Computed values of minimum direct gap and volume per atom for crystals of space group C2/m

For 16 crystals of space group C2/m, the minimum direct gap and volume per atom were obtained from PBEsol calculations carried out with Quantum ESPRESSO 7.5, and the results are collected in the following table. Mean atomic masses are fixed by the chemical formula and therefore require no calculation.

| crystal | mean atomic mass (u) | minimum direct gap (eV) | volume per atom (Å³) |
|---|---|---|---|
| Mg3ZnF8 | 24.2 | 5.7 | 11.1 |
| RbK5Br6 | 63.4 | 4.3 | 35.6 |
| Ba2LaSbO6 | 63.1 | 4.0 | 16.0 |
| YScO3 | 36.4 | 3.8 | 13.3 |
| Zr3HfO8 | 48.3 | 3.6 | 12.6 |
| ScInO3 | 41.6 | 3.0 | 12.5 |
| Mg2TiGeO6 | 26.5 | 2.5 | 9.4 |
| V2Zn2O7 | 31.3 | 2.1 | 12.0 |
| CrPb2O5 | 68.3 | 1.9 | 16.0 |
| Sc2AlIn2N5 | 41.7 | 1.6 | 11.2 |
| Mg2ZnCdS4 | 44.3 | 1.2 | 17.6 |
| Y5InN6 | 53.6 | 1.1 | 14.0 |
| NaIn2AgS4 | 61.1 | 1.0 | 20.1 |
| CdPb4Te5 | 157.9 | 0.8 | 32.0 |
| Y6ScInN8 | 50.3 | 0.7 | 13.7 |
| In2CuAuO4 | 69.3 | 0.3 | 14.0 |

Among the crystals in the table, RbK5Br6 has the largest volume per atom, at 35.6 Å³, while Mg2TiGeO6 has the smallest, at 9.4 Å³. As a rule, those crystals whose mean atomic mass is higher also have a volume per atom that is larger. Not every crystal fits. In2CuAuO4 has a higher mean atomic mass than NaIn2AgS4 (69.3 u against 61.1 u), but a smaller volume per atom (14.0 Å³ against 20.1 Å³).